Using UPET with PET-OMat-S, we calculated the shear modulus, density and volume per atom of 12 crystals of space group C2/m. The results are tabulated here.

```
crystal     shear modulus (GPa)  density (g/cm³)  volume per atom (Å³)
Cu2Pd5                     44.5             10.9                 14.41
Fe4Ni3Pt                   89.4             10.3                 11.94
CoNi5                      98.0              9.1                 10.77
NbW3Si8                   153.3              8.6                 13.95
ZrVNi4                     54.5              8.0                 13.05
Nb4V2C3N3                 139.4              7.2                 10.56
Na2CoPbO4                  51.2              6.2                 12.52
VCrB2                     219.9              5.9                  8.70
Y2AlSi2Sn                  42.0              4.9                 21.26
CaTiMn4Si4                 61.2              4.7                 14.75
NaY2ScS4                   44.5              3.8                 20.55
Mg6SbAsP2                  30.2              2.8                 23.94
```

With 219.9 GPa, the shear modulus of VCrB2 is the highest in the set. At the other end, Mg6SbAsP2 has 30.2 GPa. In general, shear modulus falls as volume per atom rises in this set. An exception is NbW3Si8, whose volume per atom of 13.95 Å³ exceeds that of Fe4Ni3Pt (11.94 Å³), yet whose shear modulus (153.3 GPa) is higher than that of Fe4Ni3Pt (89.4 GPa). On average, shear modulus is 137.9 GPa for the 3 crystals that contain vanadium and 68.3 GPa for the rest.